The band gaps of 21 crystals with the spinel structure were calculated with HSE06@PBE, using GPAW 26.7.0, and are collected in the table. The calculations used structures previously relaxed with PBEsol. Unlike the other quantities, the mean atomic mass is obtained from the formula rather than from the calculations.

| crystal | mean atomic mass (u) | band gap (eV) |
|---|---|---|
| Rb2MoO4 | 47.3 | 6.35 |
| ZnIn2S4 | 60.5 | 2.36 |
| Y2ZnSe4 | 79.9 | 1.06 |
| Zn2SiO4 | 31.8 | 4.54 |
| ZnGa2O4 | 38.4 | 4.30 |
| In2HgS4 | 79.8 | 1.49 |
| ZrHf2N4 | 72.0 | 1.90 |
| La2MgS4 | 61.5 | 2.60 |
| Na2WO4 | 42.0 | 6.66 |
| Na2MoO4 | 29.4 | 6.30 |
| Lu2HgS4 | 97.0 | 1.31 |
| Zn2SnO4 | 44.8 | 2.28 |
| Lu2CdS4 | 84.4 | 2.13 |
| HfZn2O4 | 53.3 | 4.52 |
| Ge2SiN4 | 32.8 | 2.94 |
| Y2MgSe4 | 74.0 | 2.25 |
| MgIr2O4 | 67.5 | 2.73 |
| MgRh2O4 | 42.0 | 2.99 |
| ZnAl2O4 | 26.2 | 5.95 |
| Lu2MgS4 | 71.8 | 2.94 |
| Si2GeN4 | 26.4 | 4.64 |

A larger band gap generally goes with a lower mean atomic mass in this set. Rb2MoO4 and Ge2SiN4 depart from this tendency. Rb2MoO4 has the larger band gap (6.35 eV against 2.94 eV), yet its mean atomic mass (47.3 u) is higher than that of Ge2SiN4 (32.8 u). Likewise, Lu2MgS4 has a larger band gap than Zn2SnO4 (2.94 eV and 2.28 eV, respectively), while the mean atomic mass of Lu2MgS4 (71.8 u) is higher than that of Zn2SnO4 (44.8 u). The mean band gap is 4.66 eV among the 10 crystals that contain oxygen and 2.33 eV among the remainder.